This table collects calculated maximum atomic spin moment and density of states near the Fermi level for 6 crystals that contain nickel. The calculations were carried out in the unnamed code with HISS. The crystal structures had already been relaxed with PBEsol before these calculations were done. The mean atomic mass is fixed by the formula, so it is not one of the calculated results.

| crystal | max. spin moment of an atom (μB) | DOS within 0.2 eV of the Fermi level (states/eV per atom) | mean atomic mass (u) |
|---|---|---|---|
| CoNi8 (I4/mmm) | 2.228 | 0.195 | 58.72 |
| MnNiSi (P6_3/mmc) | 3.961 | 0.204 | 47.24 |
| MnNiSn (P6_3/mmc) | 4.245 | 0.223 | 77.45 |
| MnNi3 (Cu3Au type) | 3.961 | 0.223 | 57.75 |
| MnNiGe (P6_3/mmc) | 4.104 | 0.224 | 62.09 |
| MnGaNi (P6_3/mmc) | 4.128 | 0.241 | 61.12 |

MnNiSn comes out with the largest maximum atomic spin moment in the table, 4.245 μB, whilst CoNi8 has the smallest maximum atomic spin moment, 2.228 μB. In most cases a larger maximum atomic spin moment goes with a higher mean atomic mass. One exception concerns MnNiSi and CoNi8. The maximum atomic spin moment is larger for MnNiSi (3.961 μB) than for CoNi8 (2.228 μB), while the mean atomic mass of MnNiSi, at 47.24 u, is lower than that of CoNi8, at 58.72 u. The series MnNiSi 3.961 μB, MnNiGe 4.104 μB, MnNiSn 4.245 μB replaces one element by the next one down the same group, and the maximum atomic spin moment increases every time.